# Calculated mean nearest-neighbour distance, transverse speed of sound and density of crystals of space group I-4m2

For 7 crystals of space group I-4m2, the mean nearest-neighbour distance, transverse speed of sound and density were calculated with Stillinger-Weber, using LAMMPS. The results are given in the following table. The mean atomic mass given in the table was not a result of the calculations but followed directly from the chemical formula.

```
crystal,mean nearest-neighbour distance (Å),transverse speed of sound (km/s),density (g/cm³),mean atomic mass (u)
Hg5Te4Se,2.75,1.4,8.126,159.23
Hg3Se2S,2.59,1.6,8.088,131.96
CdHgTeSe,2.68,1.7,7.007,129.89
Cd4HgSe5,2.62,2.1,6.248,104.51
Cd3Se2S,2.58,2.5,5.463,87.87
Zn5Te2SeS2,2.47,2.6,5.019,72.52
Zn3Se2S,2.41,2.6,4.882,64.36
```

For the series Zn3Se2S 2.6 km/s, Cd3Se2S 2.5 km/s, Hg3Se2S 1.6 km/s, which differed only in one element taken from successive periods of the same group, the transverse speed of sound decreased each time. In most cases, a higher transverse speed of sound was accompanied by a lower density. Among the crystals in the table, 4 contain mercury. Their mean transverse speed of sound was 1.7 km/s, while that of the others was 2.6 km/s.